## Log entry: mean nearest-neighbour distance, Debye temperature, elastic constant C13 and minimum optical phonon frequency of crystals of space group P-62m

Below are the mean nearest-neighbour distance, Debye temperature, elastic constant C13 and minimum optical phonon frequency for 16 crystals of space group P-62m. I computed every value with PBEsol in the unnamed plane-wave code.

| crystal | mean nearest-neighbour distance (Å) | elastic Debye temperature (K) | C13 (GPa) | min. optical phonon at Γ (cm⁻¹) |
|---|---|---|---|---|
| Zr3Ti3SiGe2 | 2.6621 | 470.7 | 106.00 | 143 |
| ThRb2F6 | 2.4314 | 239.6 | 21.64 | 46 |
| TaMo2N3 | 2.1797 | 634.0 | 213.97 | 159 |
| ZrHfSn | 2.8916 | 285.0 | 92.96 | 68 |
| TiPdSi | 2.4972 | 485.4 | 141.36 | 106 |
| ThK2F6 | 2.3959 | 267.3 | 22.57 | 59 |
| Ta2VN3 | 1.9917 | 598.0 | 173.09 | 192 |
| TiVGe | 2.5341 | 435.2 | 116.59 | -93 |
| Zr6ZnSb2 | 2.8363 | 353.5 | 82.71 | 98 |
| HfIrSi | 2.5489 | 384.1 | 152.59 | 59 |
| Ta2WN3 | 2.0469 | 466.8 | 215.22 | 148 |
| Ti3In3Ir2 | 2.7316 | 344.0 | 88.01 | 77 |
| ThCs2F6 | 2.4735 | 213.6 | 21.29 | 38 |
| GaFe6Ge2 | 2.4298 | 321.6 | 148.75 | 38 |
| ThNa2F6 | 2.2717 | 287.0 | 32.14 | -50 |
| Ta2MoN3 | 2.0513 | 505.1 | 210.79 | 175 |

Of all rows, TaMo2N3 shows the highest Debye temperature, at 634.0 K. The lowest Debye temperature belongs to ThCs2F6, at 213.6 K. I see a tendency for the Debye temperature to be higher where the elastic constant C13 is higher. Compare HfIrSi and Zr3Ti3SiGe2. The elastic constant C13 of HfIrSi is higher (152.59 GPa against 106.00 GPa), and still its Debye temperature is lower (384.1 K against 470.7 K). Replacing one element by the next in its group, ThNa2F6 287.0 K, ThK2F6 267.3 K, ThRb2F6 239.6 K, ThCs2F6 213.6 K, lowers the Debye temperature each time. Reading the phonon table, keep in mind that I give imaginary frequencies with a minus sign. Each of these means the structure is not stable in the form I computed.